Worked example: the minimum optical phonon frequency and mean nearest-neighbour distance of crystals of three elements

The table below lists the minimum optical phonon frequency and mean nearest-neighbour distance of 12 crystals of three elements. All values were calculated with PBE+D3 in VASP 6.6.1.

```
crystal	structure	min. optical phonon at Γ (cm⁻¹)	mean nearest-neighbour distance (Å)
Zn2CuAu	Heusler	105.00	2.6465
ZnCdO2	P3m1	64.65	2.0413
CaAuBi	half-Heusler	90.22	2.9789
CaHgBi	half-Heusler	78.96	3.1150
Zn2PCl	P3m1	49.78	2.3422
CaTlBi	half-Heusler	78.55	3.2265
In2AsP	P-4m2	56.47	2.5951
Zn2TeS	P-4m2	71.28	2.4414
B2PN	Cm	281.06	1.6151
GaInSe2	P6_3mc	18.07	2.5763
Cd2TeS	P-4m2	37.52	2.6353
Zn2AgAu	Heusler	84.83	2.7340
```

Of the crystals in the table, CaTlBi has the largest mean nearest-neighbour distance, 3.2265 Å, and B2PN has the smallest, 1.6151 Å. Knowing the mean nearest-neighbour distance of a crystal in this table does not allow a reliable guess at its minimum optical phonon frequency.